This section reports the minimum direct gaps of 16 crystals of two elements. The values were computed at the r2SCAN level using VASP 6.6.1. Structural relaxation preceded these calculations and was done with r2SCAN+D3(BJ). The mean atomic mass is not a calculated result. It follows directly from the chemical formula.

| crystal | structure | mean atomic mass (u) | minimum direct gap (eV) |
|---|---|---|---|
| P2S3 | P2_1/c | 31.6 | 2.52 |
| VS4 | C2/c | 35.8 | 1.09 |
| TiS2 | R-3m | 37.3 | 0.63 |
| GeS2 | CdI2 type | 45.6 | 1.53 |
| As2S3 | P2_1/c | 49.2 | 2.39 |
| SnO2 | P6_3mc | 50.2 | 2.39 |
| MgSe2 | Pa-3 | 60.7 | 2.14 |
| SnS2 | Fd-3m | 60.9 | 1.59 |
| CdCl2 | R-3m | 61.1 | 4.32 |
| WS3 | P4/ncc | 70.0 | 1.08 |
| GeBr4 | P2_1/c | 78.4 | 3.44 |
| SnSe2 | CdI2 type | 92.2 | 1.48 |
| MgI2 | CdI2 type | 92.7 | 4.51 |
| Sb2Se3 | Pnma | 96.1 | 1.11 |
| HgF | I4/mmm | 109.8 | 2.72 |
| TeI4 | I4_1/amd | 127.0 | 1.84 |

The minimum direct gap ranges from 0.63 eV for TiS2 to 4.51 eV for MgI2. Knowing the mean atomic mass of a crystal in this table says little about its minimum direct gap.

Averaged over the 7 crystals that contain sulfur, the minimum direct gap is 1.55 eV. The remaining crystals average 2.66 eV. SnS2 and CdCl2 have nearly the same mean atomic mass, at 60.9 u and 61.1 u. Their minimum direct gaps, however, differ clearly: 1.59 eV and 4.32 eV.